## Table of maximum atomic spin moment and band gap for crystals of three elements

The table below lists the maximum atomic spin moment and band gap of 17 crystals of three elements. All values were calculated with PBE+U in SIESTA 5.4.2. All structures were first relaxed with PBEsol. Only then were the listed properties calculated, with a different method.

| crystal | max. spin moment of an atom (μB) | band gap (eV) |
|---|---|---|
| CuSeO4 (Cmcm) | 0.74 | 0.416 |
| CuSO4 (Cmcm) | 0.77 | 0.598 |
| Li2CrF6 (P4_2/mnm) | 1.89 | 1.106 |
| MgCoO2 (Pmn2_1) | 2.66 | 1.122 |
| TiVO4 (Pmn2_1) | 0.94 | 1.172 |
| CrNiO4 (Cmcm) | 1.67 | 1.473 |
| MnNiO3 (R-3) | 2.92 | 1.699 |
| TiFe2O5 (Cmcm) | 4.14 | 2.197 |
| TiMnO3 (R-3) | 4.45 | 2.378 |
| Cs2NiO2 (I4/mmm) | 1.43 | 2.611 |
| NaCrO2 (R-3m) | 2.90 | 2.900 |
| NaCrO2 (C2/m) | 2.80 | 3.081 |
| Ni2P2O7 (P2_1/c) | 1.75 | 3.462 |
| Mg3CoF8 (Cmmm) | 2.75 | 3.671 |
| K2MnF4 (I4/mmm) | 4.61 | 3.813 |
| MnCO3 (R-3c) | 4.66 | 3.863 |
| RbMnF3 (cubic perovskite) | 4.63 | 4.351 |

The maximum atomic spin moment ranges from 0.74 μB for CuSeO4 to 4.66 μB for MnCO3. The maximum atomic spin moment and the band gap tend to go together here. Where the maximum atomic spin moment is larger, the band gap is mostly larger as well. MnNiO3 and Ni2P2O7 show an exception. The maximum atomic spin moment is larger for MnNiO3 (2.92 μB, against 1.75 μB for Ni2P2O7), yet the band gap of MnNiO3 is smaller: 1.699 eV against 3.462 eV. For the 5 crystals that contain manganese, the mean maximum atomic spin moment comes to 4.25 μB. The remaining crystals give a mean of 2.04 μB.